Calculated values of maximum gap near the Fermi level and change in volume per atom for 12 germanium-doped crystals that contain arsenic follow. Method: PBEsol. Program: VASP 6.6.1.

| crystal | crystal structure | defect | max. gap near the Fermi level (eV) | change in volume (%) |
|---|---|---|---|---|
| AlGa4As5 | R3m | Ge-doped, cell of 30 atoms | 0.228 | 0.97 |
| Ga2InAs2P | Imm2 | Ge-doped, cell of 30 atoms | 0.277 | 0.81 |
| Al5GaAs2P4 | Cm | Ge-doped, cell of 36 atoms | 1.169 | 0.81 |
| SrAs2O6 | P-31m | Ge-doped, cell of 27 atoms | 3.541 | 0.57 |
| Na3AsSe3 | R3c | Ge-doped, cell of 28 atoms | 0.928 | 0.44 |
| AlInAsP | Pmm2 | Ge-doped, cell of 24 atoms | 0.205 | 0.37 |
| Al2Ga2AsP3 | Fmm2 | Ge-doped, cell of 32 atoms | 1.154 | 0.15 |
| AlGaAsP | P3m1 | Ge-doped, cell of 36 atoms | 0.794 | 0.10 |
| Al3GaIn3As7 | R3m | Ge-doped, cell of 42 atoms | 0.273 | 0.06 |
| BeSiAs2 | I-42d | Ge-doped, cell of 32 atoms | 0.579 | 0.03 |
| CdAs2O6 | P-31m | Ge-doped, cell of 27 atoms | 2.119 | −0.09 |
| Al2Ga2SbAs3 | P-4m2 | Ge-doped, cell of 32 atoms | 0.539 | −1.45 |

Ge-doped AlGa4As5 has the largest change in volume per atom in the table (0.97 %), Ge-doped Al2Ga2SbAs3 the smallest change in volume per atom (−1.45 %). The change in volume per atom and the maximum gap near the Fermi level show no clear relation in this table.